**Comparison of minimum direct gaps across crystals of two elements**

For 9 crystals of two elements, the minimum direct gaps were calculated with PBEsol+D3(BJ), using GPAW, and the results are collected in the following table. All structures used here had been relaxed beforehand, with PBE+D3(BJ). No calculation is needed for the mean atomic mass, which is determined by the formula of each crystal.

| crystal | structure | mean atomic mass (u) | minimum direct gap (eV) |
|---|---|---|---|
| InSe | P6_3/mmc | 96.9 | 0.270 |
| Sb2Se3 | Pnma | 96.1 | 0.765 |
| As2Se3 | Pnma | 77.4 | 0.682 |
| SiSe2 | P2_1/c | 62.0 | 2.188 |
| SnS2 | P6_3mc | 60.9 | 1.390 |
| GaS | P6_3mc | 50.9 | 1.515 |
| GaN | rock salt | 41.9 | 2.615 |
| GaN | zinc blende | 41.9 | 1.744 |
| AlCl3 | C2/m | 33.3 | 5.126 |

Crystals with a larger minimum direct gap are generally found to have a lower mean atomic mass, although the trend is not followed in every case. An exception to this is found in SiSe2 and GaS. The minimum direct gap of SiSe2 is larger (2.188 eV against 1.515 eV), yet its mean atomic mass is higher, at 62.0 u compared with 50.9 u. Averaged over the 4 crystals that contain selenium, the minimum direct gap comes to 0.976 eV, against 2.478 eV for the crystals that do not.